In a series of unnamed-code calculations with r2SCAN+D3(BJ)-ATM, the density, Poisson's ratio and longitudinal speed of sound were determined for 9 crystals that contain tin, and the table summarizes the outcome.

| crystal | structure | density (g/cm³) | Poisson's ratio | longitudinal speed of sound (km/s) |
|---|---|---|---|---|
| SiSn | wurtzite | 4.5 | 0.23 | 5.2 |
| SiSn | Pmm2 | 4.6 | 0.25 | 5.0 |
| Si3SnO8 | Immm | 5.2 | 0.25 | 9.8 |
| SnO2 | rutile | 6.9 | 0.30 | 7.0 |
| Mg2SnO4 | spinel | 4.9 | 0.30 | 7.3 |
| SiSn | NiAs type | 5.5 | 0.32 | 4.4 |
| SiSn | rock salt | 5.6 | 0.33 | 4.5 |
| MgZnSnO4 | Imma | 5.7 | 0.34 | 6.6 |
| Zn2SnO4 | spinel | 6.5 | 0.36 | 6.2 |

On the whole, the density is higher where the Poisson's ratio is higher, even if not every pair of crystals follows this pattern. An exception to the trend appears when SiSn (rock salt) is compared with SnO2. The Poisson's ratio of SiSn (rock salt), 0.33, is higher than that of SnO2, 0.30, and still its density is lower, 5.6 g/cm³ against 6.9 g/cm³.